### Crystals of space group Cmcm that contain oxygen and their calculated band gap and mean nearest-neighbour distance

We take 13 crystals of space group Cmcm that contain oxygen and compare their band gap and mean nearest-neighbour distance, calculated with PBEsol using SIESTA 5.4.2.

```json
[
  {"crystal": "BaNiSeO", "band gap (eV)": 0.00, "mean nearest-neighbour distance (Å)": 2.25},
  {"crystal": "MgTi2O5", "band gap (eV)": 2.84, "mean nearest-neighbour distance (Å)": 1.89},
  {"crystal": "CsCuO", "band gap (eV)": 1.19, "mean nearest-neighbour distance (Å)": 2.21},
  {"crystal": "SrNiO2", "band gap (eV)": 0.00, "mean nearest-neighbour distance (Å)": 2.02},
  {"crystal": "MgMoO3", "band gap (eV)": 0.00, "mean nearest-neighbour distance (Å)": 2.04},
  {"crystal": "WO3", "band gap (eV)": 1.05, "mean nearest-neighbour distance (Å)": 1.82},
  {"crystal": "SrBiIO2", "band gap (eV)": 2.72, "mean nearest-neighbour distance (Å)": 2.55},
  {"crystal": "MgZr2O5", "band gap (eV)": 4.27, "mean nearest-neighbour distance (Å)": 2.03},
  {"crystal": "MoO3", "band gap (eV)": 1.01, "mean nearest-neighbour distance (Å)": 1.79},
  {"crystal": "AgAuO2", "band gap (eV)": 0.00, "mean nearest-neighbour distance (Å)": 2.13},
  {"crystal": "MgHf2O5", "band gap (eV)": 4.85, "mean nearest-neighbour distance (Å)": 2.01},
  {"crystal": "SrO2", "band gap (eV)": 2.58, "mean nearest-neighbour distance (Å)": 1.84},
  {"crystal": "BaMoO3", "band gap (eV)": 0.00, "mean nearest-neighbour distance (Å)": 2.15}
]
```

The series MgTi2O5 2.84 eV, MgZr2O5 4.27 eV, MgHf2O5 4.85 eV shows the band gap rising at each step down the group. In this table, mean nearest-neighbour distance and band gap show no clear relation. The mean band gap is 2.99 eV for the 4 crystals that contain magnesium and 0.95 eV for all the others.

The band gaps here come from PBEsol, which usually puts them below the measured values.